Exercise: comparing band gap and ionisation energy across films that contain silicon

Here are 13 films that contain silicon together with their band gap and ionisation energy. These values are calculated, not measured: the method is LDA, and the program is GPAW. Keep in mind that the geometries come from an earlier relaxation with r2SCAN.

```
crystal         crystal structure              film  band gap (eV)  ionisation energy (eV)
Si4GeSn(11-20)               P3m1   4.0 Å, H-capped            1.9                     5.2
Al2SiGeO7(010)                 Cm            11.8 Å            2.8                     7.3
SiC(10-10)               wurtzite  13.3 Å, H-capped            2.5                     5.1
Si3Ge4C(11-20)               P3m1             3.7 Å            0.7                     5.0
TiSi3C4(11-20)               P3m1             6.3 Å            1.1                     5.1
SiGe2(100)                   C2/m  11.9 Å, H-capped            1.0                     4.4
CdSiTeC(11-20)                R3m             3.9 Å            1.4                     5.6
SiO2(110)                   I-42d            10.6 Å            3.7                     8.4
Si3Ge(010)                 Pmc2_1  20.1 Å, H-capped            0.5                     4.4
SiGeO4(001)               P-42_1m            16.8 Å            0.9                     6.4
Si2Ge(11-20)                 P3m1   3.9 Å, H-capped            2.2                     5.0
SiGe5(010)                   Imm2  12.1 Å, H-capped            0.7                     4.3
SiGe(110)             zinc blende   9.9 Å, H-capped            1.1                     4.5
```

The band gap ranges from 0.5 eV for Si3Ge(010) up to 3.7 eV for SiO2(110). Comparing the columns, crystals with a larger band gap mostly have a higher ionisation energy as well. A departure from this is found for Si2Ge(11-20) and SiGeO4(001). Although the band gap of Si2Ge(11-20) is larger (2.2 eV versus 0.9 eV), its ionisation energy is lower (5.0 eV versus 6.4 eV).